For 7 crystals of two elements, the table gives the shear modulus and longitudinal speed of sound as calculated with PBEsol in VASP.

```json
[
  {"crystal": "Pd3Sn (Cu3Au type)", "shear modulus (GPa)": 67.7, "longitudinal speed of sound (km/s)": 4.83},
  {"crystal": "ZnSe (P4_2/mnm)", "shear modulus (GPa)": 18.7, "longitudinal speed of sound (km/s)": 4.07},
  {"crystal": "CuS2 (Pa-3)", "shear modulus (GPa)": 40.6, "longitudinal speed of sound (km/s)": 5.70},
  {"crystal": "Co3Ag (Pmmm)", "shear modulus (GPa)": 71.9, "longitudinal speed of sound (km/s)": 5.31},
  {"crystal": "TiCo (CsCl type)", "shear modulus (GPa)": 52.6, "longitudinal speed of sound (km/s)": 5.99},
  {"crystal": "NiRu3 (Cu3Au type)", "shear modulus (GPa)": 166.5, "longitudinal speed of sound (km/s)": 6.72},
  {"crystal": "SiSn5 (P-3m1)", "shear modulus (GPa)": 23.0, "longitudinal speed of sound (km/s)": 3.77}
]
```

The shear modulus ranges from 18.7 GPa for ZnSe to 166.5 GPa for NiRu3. In most cases, where the longitudinal speed of sound is higher, the shear modulus is higher too. The tendency does not hold for CuS2 and Pd3Sn. Although CuS2 has a higher longitudinal speed of sound (5.70 km/s, compared with 4.83 km/s), its shear modulus is lower: 40.6 GPa against 67.7 GPa.